# Bulk modulus and Poisson's ratio for a set of crystals of space group P2_1

Using MACE with MACE-MPA-0, we calculated the bulk modulus and Poisson's ratio of 16 crystals of space group P2_1. The results are tabulated here.

```
crystal,bulk modulus (GPa),Poisson's ratio
CsAsH2O4,15.85,0.3252
NaAgGeS3,34.88,0.3724
Zn3WN4,96.05,0.3240
NiRuGe2,141.11,0.3110
MnCoSiGe,151.69,0.2352
ZrNbO4,163.43,0.3112
TiNbNO3,166.43,0.3093
FeMoSi2,171.62,0.2782
LuNbO4,179.44,0.3061
GaOs2P,184.07,0.3368
CoRuSiGe,187.84,0.2732
LuTaO4,190.88,0.2944
NbAlO4,192.90,0.3158
TiNbO4,193.85,0.3435
CoPdSi2,197.10,0.3712
CoRuSi2,217.52,0.2677
```

The highest Poisson's ratio in the table belongs to NaAgGeS3 (0.3724), the lowest to MnCoSiGe (0.2352). We see no systematic dependence of Poisson's ratio on bulk modulus here. The 5 crystals that contain silicon have a mean Poisson's ratio of 0.2851, the others 0.3227.